**Crystals that contain copper: calculated maximum zone-centre phonon frequency without LO shift and longitudinal speed of sound**

The maximum zone-centre phonon frequency without LO shift and longitudinal speed of sound given below for 11 crystals that contain copper come from calculations with PET-OMat-S in UPET 0.3.1.

<table>
<tr><th>crystal</th><th>max. phonon at Γ, no LO shift (cm⁻¹)</th><th>longitudinal speed of sound (km/s)</th></tr>
<tr><td>NiCu2Pt (C2/m)</td><td>252</td><td>4.66</td></tr>
<tr><td>Al2CoCu (Pmc2_1)</td><td>437</td><td>5.85</td></tr>
<tr><td>AlCuPt (Imma)</td><td>381</td><td>4.58</td></tr>
<tr><td>TaCu5 (C2/m)</td><td>238</td><td>4.39</td></tr>
<tr><td>Co5Cu (P2/m)</td><td>277</td><td>5.68</td></tr>
<tr><td>Ca3FeCu2O6 (P4/mmm)</td><td>600</td><td>6.46</td></tr>
<tr><td>Cu3Bi (Pmmn)</td><td>214</td><td>3.52</td></tr>
<tr><td>Cu3Pb (Pmmn)</td><td>211</td><td>3.03</td></tr>
<tr><td>Cu7W (Fm-3m)</td><td>249</td><td>4.51</td></tr>
<tr><td>Ni2Cu5 (C2/m)</td><td>266</td><td>5.21</td></tr>
<tr><td>Cu4AgPt (Cm)</td><td>219</td><td>4.14</td></tr>
</table>

There is a general tendency for the longitudinal speed of sound to be higher where the maximum zone-centre phonon frequency without LO shift is higher. AlCuPt and Ni2Cu5 run against this tendency. Although the maximum zone-centre phonon frequency without LO shift of AlCuPt is higher, 381 cm⁻¹ as against 266 cm⁻¹, its longitudinal speed of sound (4.58 km/s) is lower than that of Ni2Cu5 (5.21 km/s). The highest longitudinal speed of sound in the table belongs to Ca3FeCu2O6, at 6.46 km/s, while Cu3Pb has the lowest, at 3.03 km/s.